### Calculated density of states near the Fermi level and maximum atomic orbital moment of crystals that contain manganese

This table lists the density of states near the Fermi level and maximum atomic orbital moment of 17 crystals that contain manganese, which I calculated with PBEsol+SOC in VASP. I took the crystal structures as relaxed with PBEsol and did not relax them again.

```
crystal,structure,DOS within 0.2 eV of the Fermi level (states/eV per atom),max. orbital moment of an atom (μB)
MnHgSeS,P3m1,0.1,0.015
MnCoRhGe,F-43m,0.3,0.037
BaMn2Sn2,I4/mmm,0.4,0.029
Ti3MnS6,R-3,0.4,0.016
MnGa4,Im-3m,0.4,0.005
Mn3Ge2Sn,P6/mmm,0.5,0.027
Mn4Se3S,P-43m,0.5,0.015
MnTe,zinc blende,0.6,0.031
Mn3CdGe2,P6/mmm,0.7,0.014
MnCd2,P4/mmm,0.7,0.004
RbMnBi,P4/nmm,0.7,0.087
MnZn2,P4/mmm,0.8,0.013
RbMnP,P4/nmm,0.8,0.028
Mn2CdCo,F-43m,1.0,0.063
MnAl,CsCl type,1.1,0.037
BaMn2Al2,I4/mmm,1.3,0.007
Mn3Ge,Pm-3n,1.5,0.011
```

I find the highest density of states near the Fermi level for Mn3Ge (1.5 states/eV per atom) and the lowest density of states near the Fermi level for MnHgSeS (0.1 states/eV per atom). I could not find a clear link between the maximum atomic orbital moment and the density of states near the Fermi level in these data. The mean density of states near the Fermi level comes to 0.3 states/eV per atom over the 3 crystals that contain sulfur, and to 0.8 states/eV per atom over all others.